Band gaps of crystals that contain oxygen

For 9 crystals that contain oxygen, the band gaps were calculated with PBE using ABINIT, and the results are collected in the table below. No calculation was needed for the mean atomic mass, which is obtained from the formula.

```
crystal,band gap (eV),mean atomic mass (u)
TlAuO2 (P6_3/mmc),0.00,108.34
HfWO4 (Pc),0.00,71.05
NaBiO2 (P6_3/mmc),0.39,65.99
Hf3TiO8 (P-4m2),2.31,59.28
NaLiTa2O4 (P-3m1),1.62,56.98
Zn2As2O7 (C2/m),1.74,35.69
SnSiO4 (I4_1/a),1.73,35.13
Al4CdSnO8 (F-43m),1.06,33.36
TiO2 (Pbca),2.35,26.62
```

As the mean atomic mass becomes higher, the band gap mostly becomes smaller, with some exceptions. Hf3TiO8 and Al4CdSnO8 go against this tendency. The mean atomic mass is higher for Hf3TiO8 (59.28 u) than for Al4CdSnO8 (33.36 u), whereas the band gap of Hf3TiO8, 2.31 eV, is larger than that of Al4CdSnO8, 1.06 eV.